Computed mean nearest-neighbour distance and surface energy in films that contain gold

We calculated the mean nearest-neighbour distance and surface energy of 13 films that contain gold with EAM in LAMMPS and give the results in the table.

```
crystal        crystal structure    film  mean nearest-neighbour distance (Å)  surface energy (J/m²)
Ag8Au(110)                I4/mmm  12.2 Å                               2.8446                  0.913
TiAu3(100)                I4/mmm   6.4 Å                               2.8190                  1.063
TiAg2Au(110)              P4/mmm   7.1 Å                               2.7902                  1.042
Ag3Au(11-20)                R-3m   7.4 Å                               2.7820                  1.100
AuW(110)               CsCl type   9.0 Å                               2.7809                  1.028
Au3Pd(100)                  C2/m   9.4 Å                               2.7737                  1.050
AuPd(110)                 P4/mmm  10.0 Å                               2.7598                  1.316
AgAu(11-20)              WC type   7.3 Å                               2.7472                  1.128
Au3Pd2(100)                 C2/m  12.1 Å                               2.7388                  1.325
AgAu6(001)                  C2/m   6.4 Å                               2.7185                  1.293
CuAu3(311)            Cu3Au type   6.0 Å                               2.6310                  1.549
CoCuAuPt(110)               Pmm2   8.9 Å                               2.5705                  1.722
Co3Au(111)            Cu3Au type   8.4 Å                               2.5542                  1.590
```

Of the crystals in the table, CoCuAuPt(110) has the highest surface energy, 1.722 J/m², and Ag8Au(110) the lowest, 0.913 J/m². The mean nearest-neighbour distance and the surface energy tend to run against each other. A larger mean nearest-neighbour distance usually comes with a lower surface energy.

TiAu3(100) and AuW(110) go the other way. Although the mean nearest-neighbour distance of TiAu3(100) is larger (2.8190 Å versus 2.7809 Å), its surface energy of 1.063 J/m² is higher than the 1.028 J/m² found for AuW(110). Ag3Au(11-20) and Au3Pd(100) likewise do not follow the pattern. Ag3Au(11-20) has a larger mean nearest-neighbour distance than Au3Pd(100) (2.7820 Å and 2.7737 Å), while its surface energy is higher, at 1.100 J/m² for Ag3Au(11-20) and 1.050 J/m² for Au3Pd(100). Split by whether they contain silver, the crystals give mean surface energies of 1.095 J/m² (the 5 that do) and 1.330 J/m² (the rest).